9 crystals of space group Pm were calculated with PET-OMat-S in UPET 0.3.1. The table gives their density and mean nearest-neighbour distance. Unlike the other columns, mean atomic mass follows directly from the formula.

```
crystal,mean atomic mass (u),density (g/cm³),mean nearest-neighbour distance (Å)
Zr3TiAl3Sn,65,5.6,2.925
In2NiAg3,102,9.4,2.822
Zr2CoCu,76,7.4,2.668
SiGe3Sn4,90,5.1,2.595
Hf2Ti5IrSi8,63,6.9,2.506
Zn5HgSe6,83,5.6,2.498
Al4Sb2AsP,57,3.7,2.488
Al2GaBP4,32,2.9,2.198
Al7GaN8,23,3.6,1.904
```

A larger mean nearest-neighbour distance tends to go with a higher density in this set. Compare Zr3TiAl3Sn with Zr2CoCu: mean nearest-neighbour distance 2.925 Å and 2.668 Å, density 5.6 g/cm³ and 7.4 g/cm³. Here the larger mean nearest-neighbour distance comes with the lower density.

The 4 crystals that contain aluminium have a mean density of 4.0 g/cm³, the others one of 6.9 g/cm³. Hf2Ti5IrSi8: mean nearest-neighbour distance 2.506 Å, density 6.9 g/cm³. Al4Sb2AsP: mean nearest-neighbour distance 2.488 Å, density 3.7 g/cm³. Close in mean nearest-neighbour distance, far apart in density. Of all entries, In2NiAg3 reaches the highest density (9.4 g/cm³), while Al2GaBP4 has the lowest (2.9 g/cm³).